# The net spin moments per atom of crystals of space group R-3m

The following 10 crystals of space group R-3m are listed with their net spin moments per atom, as calculated in SIESTA 5.4.2 with PBE. Keep in mind where the structures come from. They were relaxed earlier with PBEsol. A note on the mass column. No calculation is needed for it. It comes from the chemical formula alone.

```
crystal      mean atomic mass (u)  net moment per atom (μB)
LiCrO2                       22.7                      0.75
ZnNiO2                       39.0                      0.00
Ta6Fe7                      113.6                      0.68
CaCo4O8                      31.1                      0.15
Li2MgMnPd4                   64.9                      0.56
Mn3CuO4                      36.5                      1.68
Mg2Mn3AlSe8                  62.3                      0.86
CoO                          37.5                      0.00
VOF                          28.6                      0.67
Zr2HfCrF12                   40.1                      0.28
```

Now compare mean atomic mass and net spin moment per atom. In this table there is no clear relation between them. The mean net spin moment per atom is 1.03 μB for the 3 crystals that contain manganese. It is 0.36 μB for the others in the table.